Substitution energy and change in volume per atom of point defects in crystals that contain silicon

The values in the following table, the substitution energy and change in volume per atom of 8 point defects in crystals that contain silicon, were obtained from r2SCAN calculations in the unnamed code.

```
crystal,crystal structure,defect,substitution energy (eV),change in volume (%)
Si3GeC2,I-4m2,"B-doped, cell of 30 atoms",-0.5,1.0
WSi2,I4/mmm,"Sc-doped, cell of 27 atoms",0.8,1.8
TiMoSi,Ima2,"Al-doped, cell of 24 atoms",1.3,0.9
CoSi2,fluorite,"Mg-doped, cell of 24 atoms",1.5,2.2
CdCu2SiS4,Pmn2_1,"Cl-doped, cell of 32 atoms",1.8,3.1
MoSi2,P6_222,"In-doped, cell of 27 atoms",2.0,2.6
TiSi2,Fddd,"Bi-doped, cell of 36 atoms",6.3,4.3
Ca2SiO4,I4/mmm,"S-doped, cell of 35 atoms",6.5,6.1
```

Crystals with a higher substitution energy tend to have a larger change in volume per atom as well. Not every pair fits, however. Compared with B-doped Si3GeC2, Al-doped TiMoSi has the higher substitution energy, 1.3 eV against −0.5 eV, and still its change in volume per atom of 0.9 % is smaller than the 1.0 % of B-doped Si3GeC2. At 6.1 %, the change in volume per atom of S-doped Ca2SiO4 is the largest in the table. At the other end stands Al-doped TiMoSi, whose change in volume per atom of 0.9 % is the smallest.